Volume per atom and Fermi velocity in a set of crystals that contain titanium

Below are the volume per atom and Fermi velocity of 17 crystals that contain titanium. They were calculated with PBEsol. The program was the unnamed code.

| crystal | structure | volume per atom (Å³) | mean Fermi velocity (×10⁵ m/s) |
|---|---|---|---|
| TiCrCN | R3m | 8.9 | 2.3 |
| TiTaCN | R3m | 10.2 | 6.8 |
| TiFe | CsCl type | 12.4 | 4.7 |
| TiNbN | P3m1 | 12.7 | 2.9 |
| TiCo | P4/nmm | 13.0 | 2.1 |
| TiNi | CsCl type | 13.1 | 3.4 |
| Ti2CoCu | P4/mmm | 13.3 | 2.8 |
| HfTiPC | P4/mmm | 14.0 | 5.8 |
| TiNbCu2 | Pmmm | 14.1 | 3.9 |
| ZrTiNi2 | Heusler | 14.5 | 3.1 |
| TiCuS2 | P-3m1 | 14.6 | 3.5 |
| Ti2Cu | I4/mmm | 14.8 | 3.2 |
| TiPd | P2_1/m | 15.1 | 3.0 |
| TiGa | CsCl type | 15.3 | 2.6 |
| TiPt | CsCl type | 15.5 | 4.1 |
| TiAl | NiAs type | 16.3 | 3.1 |
| TiAs | rock salt | 16.8 | 4.5 |

- The volume per atom does not follow the Fermi velocity in any clear way here.
- TiAs has the largest volume per atom in the table, at 16.8 Å³. TiCrCN has the smallest, at 8.9 Å³.
- Consider the 3 crystals that contain nitrogen. Their volume per atom has a mean of 10.6 Å³. The other crystals have a mean volume per atom of 14.5 Å³.